Below are the Young's modulus and Debye temperature of 9 crystals of two elements. Each value comes from a PET-MAD-S 1.6+D3(BJ) calculation carried out in UPET 0.3.1.

| crystal | Young's modulus (GPa) | elastic Debye temperature (K) |
|---|---|---|
| SrTe (rock salt) | 57 | 216.13 |
| AlSb (wurtzite) | 69 | 271.69 |
| Mg2Sn (antifluorite) | 82 | 340.55 |
| AlAs (wurtzite) | 101 | 382.41 |
| Mg2Ge (antifluorite) | 113 | 460.54 |
| AlP (zinc blende) | 121 | 546.39 |
| Mg2Si (antifluorite) | 121 | 598.39 |
| TaAs (I4_1md) | 247 | 362.67 |
| RuP2 (Pnnm) | 301 | 610.87 |

Among these crystals, SrTe has the lowest Young's modulus, 57 GPa, and RuP2 the highest, 301 GPa. The Young's modulus and the Debye temperature largely go together: a higher Young's modulus usually comes with a higher Debye temperature. One exception is TaAs, which has a higher Young's modulus than Mg2Ge (247 GPa against 113 GPa) but a lower Debye temperature (362.67 K against 460.54 K). Going down the group in the series Mg2Si 121 GPa, Mg2Ge 113 GPa, Mg2Sn 82 GPa, the Young's modulus decreases steadily.